## The work function and density of states near the Fermi level of films with (001) faces

The table below lists the work function and density of states near the Fermi level of 8 films with (001) faces, all calculated at the r2SCAN+rVV10 level with the unnamed plane-wave code. All structures had been relaxed beforehand at the PBEsol level.

```
crystal        crystal structure                     film  work function (eV)  DOS within 0.2 eV of the Fermi level (states/eV per atom)
Co3B(001)                   Pnma                   10.9 Å               4.850                                                      0.729
Co2Cu(001)                  P2/m                    6.1 Å               4.982                                                      0.696
CoNiSi2(001)                P2_1                    8.8 Å               4.808                                                      0.472
CoNiSiGe(001)               P2_1                   13.6 Å               4.635                                                      0.447
Cu3Pd(001)                     –  14 Å, Pd at the surface               5.185                                                      0.416
Ni2SiGe(001)                P2_1                   13.8 Å               4.686                                                      0.405
LaMnSi2(001)                Cmcm                    6.0 Å               3.529                                                      0.328
Ti2CrN3(001)                Immm                   17.5 Å               3.359                                                      0.314
```

In most cases, the crystal with the higher density of states near the Fermi level of a given pair is also the one with the larger work function. Compare Co3B(001) with Cu3Pd(001). With 0.729 states/eV per atom against 0.416 states/eV per atom, Co3B(001) has a higher density of states near the Fermi level, yet its work function of 4.850 eV is smaller than the 5.185 eV of Cu3Pd(001). Those crystals that contain cobalt, 4 in number, average 4.819 eV in work function, whereas the rest average 4.190 eV.